This table contains 13 crystals of space group I4mm with their transverse speed of sound and shear modulus, calculated with SevenNet-l3i5 in SevenNet 0.13.0. Unlike the other columns, mean atomic mass does not come from the calculations but from the formula.

```
crystal        transverse speed of sound (km/s)  mean atomic mass (u)  shear modulus (GPa)
Al4CoNiPd2                                 2.15                    55                 31.8
Nb2VCN2                                    3.99                    46                115.7
ZrHfNbN3                                   3.33                    67                106.1
Sr3FeWO7                                   3.06                    51                 55.8
TaNbCrC3                                   4.02                    60                151.2
LaAlPbO4                                   2.46                    62                 46.9
Ba3SrCl4F4                                 1.93                    60                 15.9
TaNb2CN2                                   3.26                    68                107.3
Hf2MnCo                                    1.42                   118                 25.0
ZrHfTi2Pb4O12                              2.10                    69                 36.0
Al4CoNiAg2                                 1.78                    55                 20.9
CoNiRuSi6                                  2.46                    43                 31.6
TaNbVC3                                    4.21                    60                164.6
```

Of all entries, TaNbVC3 has the highest transverse speed of sound, at 4.21 km/s, and Hf2MnCo the lowest, at 1.42 km/s. A higher transverse speed of sound mostly goes with a higher shear modulus.

The tendency does not hold for Ba3SrCl4F4 compared with Hf2MnCo. Although Ba3SrCl4F4 has the higher transverse speed of sound (1.93 km/s, against 1.42 km/s for Hf2MnCo), its shear modulus of 15.9 GPa is lower than the 25.0 GPa of Hf2MnCo. A further exception is CoNiRuSi6, which has the higher transverse speed of sound (2.46 km/s against 2.10 km/s for ZrHfTi2Pb4O12), yet its shear modulus is lower than that of ZrHfTi2Pb4O12 (31.6 GPa against 36.0 GPa). Crystals that contain niobium (5 entries) have a mean transverse speed of sound of 3.76 km/s, the others one of 2.17 km/s.